### Formation energy, density of states near the Fermi level and density of crystals of three elements

Calculations with RPBE in VASP gave the formation energy, density of states near the Fermi level and density of 7 crystals of three elements. The table below shows the results. The column for mean atomic mass is taken from the formula of each crystal. It is not a calculated result.

| crystal | structure | formation energy (eV/atom) | mean atomic mass (u) | DOS within 0.2 eV of the Fermi level (states/eV per atom) | density (g/cm³) |
|---|---|---|---|---|---|
| GaInTe2 | P4/mmm | −0.24 | 109.94 | 0.5 | 6.119 |
| CuAgSn2 | Pnnm | 0.05 | 102.21 | 0.4 | 7.578 |
| HfWTe8 | P422 | −0.22 | 138.31 | 0.3 | 7.207 |
| Zr6NiTe2 | P-62m | −0.56 | 95.69 | 0.6 | 7.294 |
| Ti2TaAl5 | P4/mmm | −0.35 | 51.45 | 0.5 | 5.179 |
| Ti2CoPt | P4/mmm | −0.56 | 87.44 | 1.4 | 9.747 |
| NiCuSn2 | Pnnm | −0.11 | 89.91 | 0.4 | 7.943 |

The density of states near the Fermi level ranges from 0.3 states/eV per atom for HfWTe8 to 1.4 states/eV per atom for Ti2CoPt. The table shows a tendency. The higher the density of states near the Fermi level, the lower the formation energy, in most cases. CuAgSn2 goes against this tendency when set beside HfWTe8. Its density of states near the Fermi level is higher (0.4 states/eV per atom against 0.3 states/eV per atom). Its formation energy is higher (0.05 eV/atom against −0.22 eV/atom).